# Point defects in crystals that contain phosphorus: change in volume per atom and distance to the site's neighbours

We calculated the change in volume per atom and distance to the site's neighbours of 11 point defects in crystals that contain phosphorus with WC, using SIESTA 5.4.2. The results are listed below.

\begin{tabular}{lrrrr}
\hline
crystal & crystal structure & defect & change in volume (\%) & mean distance to neighbours (Å) \\
\hline
Ga5As3P2 & I-4m2 & Si-doped, cell of 30 atoms & 0.28 & 2.4081 \\
Ga2PN & P3m1 & 12.5\% Si & -0.25 & 1.7961 \\
ScRuP & P-62m & 16.7\% S & -0.06 & 2.4975 \\
GaIn2P3 & P3m1 & 16.7\% Ge & 1.76 & 2.6663 \\
GaIn3P4 & R3m & 6.25\% Se & 1.67 & 2.6626 \\
LiCo6P4 & P-6m2 & 12.5\% Te & 5.54 & 2.4356 \\
AlIn3SbAsP2 & Pm & 16.7\% Zn & -3.94 & 2.5103 \\
La2PN & R-3m & Ca-doped, cell of 28 atoms & -0.57 & 2.8727 \\
Li2ZnCdP2 & P-4m2 & 12.5\% Pb & 8.69 & 2.6999 \\
AlGa2PN2 & Cm & 25\% Hg & 3.82 & 2.3082 \\
GaTlAsP & Pmm2 & 12.5\% Si & 0.25 & 2.3619 \\
\hline
\end{tabular}

Knowing the distance to the site's neighbours of a crystal in this table tells little about its change in volume per atom. The distance to the site's neighbours is largest for Ca-doped La2PN, at 2.8727 Å, and smallest for Ga2PN with 12.5% Si, at 1.7961 Å.